Results for crystals that contain sulfur: formation energy and density of states near the Fermi level

For 11 crystals that contain sulfur, the formation energy and density of states near the Fermi level were calculated with LDA using SIESTA 5.4.2, and the results are collected in the table below. The mean atomic mass needs no calculation, since it follows from the formula alone.

| crystal | structure | formation energy (eV/atom) | DOS within 0.2 eV of the Fermi level (states/eV per atom) | mean atomic mass (u) |
|---|---|---|---|---|
| ScS | rock salt | −2.247 | 0.48 | 39 |
| AlCdS2F | P4/mmm | −1.452 | 0.19 | 45 |
| GaIn2S4 | P3m1 | −0.638 | 0.44 | 61 |
| Zr2HfS6 | Immm | −1.628 | 0.24 | 61 |
| Mg2Cd2TeS3 | Pmmm | −0.934 | 0.09 | 62 |
| PtMoS4 | P2/m | −0.595 | 0.55 | 70 |
| ZrTaTeS3 | P3m1 | −1.277 | 0.76 | 83 |
| Cd4GeTe2S3 | I4mm | −0.438 | 0.13 | 87 |
| Cd4As2S | P3m1 | −0.028 | 0.09 | 90 |
| ReMoSe3S | P3m1 | −0.469 | 0.57 | 92 |
| Hg3TeS2 | I4/mmm | −0.355 | 0.38 | 132 |

No clear trend links the density of states near the Fermi level to the formation energy in these results. For the 4 crystals that contain cadmium, the mean density of states near the Fermi level comes to 0.12 states/eV per atom. For all other crystals it is 0.49 states/eV per atom.